Below are 9 crystals that contain sodium with their elastic constant C12, elastic constant C11, density and elastic constant C44. Each value was calculated in UPET 0.3.1 with PET-OMat-S.

\begin{tabular}{lrrrr}
\hline
crystal & C12 (GPa) & C11 (GPa) & density (g/cm³) & C44 (GPa) \\
\hline
NaLiS2 (P6\_3/mmc) & 60.7 & 22.6 & 1.97 & 2.44 \\
KNaSi7 (P3m1) & 16.1 & 52.9 & 2.39 & 20.08 \\
NaInS2 (I-42d) & 25.8 & 49.7 & 3.04 & 17.01 \\
Na2NiF6 (Fm-3m) & 22.6 & 42.8 & 3.24 & 14.63 \\
Ba2NaLiAs2 (P-62m) & 24.2 & 39.2 & 4.26 & 24.11 \\
NaMgGa2Ge2 (P3m1) & 64.1 & 66.2 & 4.56 & 28.14 \\
NaYCo4O8 (F-43m) & 151.9 & 173.1 & 5.27 & 54.75 \\
NaScInHg (P4/nmm) & 16.4 & 80.3 & 6.84 & 35.41 \\
Th3Na (Cu3Au type) & 35.0 & 62.9 & 9.31 & 30.14 \\
\hline
\end{tabular}

Crystals with a higher elastic constant C44 mostly have a higher density as well. There are exceptions. The trend does not hold for KNaSi7 and Na2NiF6. Elastic constant C44: 20.08 GPa for KNaSi7, 14.63 GPa for Na2NiF6. Density: 2.39 g/cm³ for KNaSi7, 3.24 g/cm³ for Na2NiF6. So KNaSi7 has the higher elastic constant C44, but its density is lower. NaYCo4O8 and Th3Na also break the trend. Elastic constant C44: 54.75 GPa for NaYCo4O8, 30.14 GPa for Th3Na. Density: 5.27 g/cm³ for NaYCo4O8, 9.31 g/cm³ for Th3Na. So NaYCo4O8 has the higher elastic constant C44 but the lower density. Among these crystals, the density of Th3Na is highest, at 9.31 g/cm³. The density of NaLiS2 is lowest, at 1.97 g/cm³.

The calculations cannot tell whether each crystal can be made. Some of them are known only from calculations.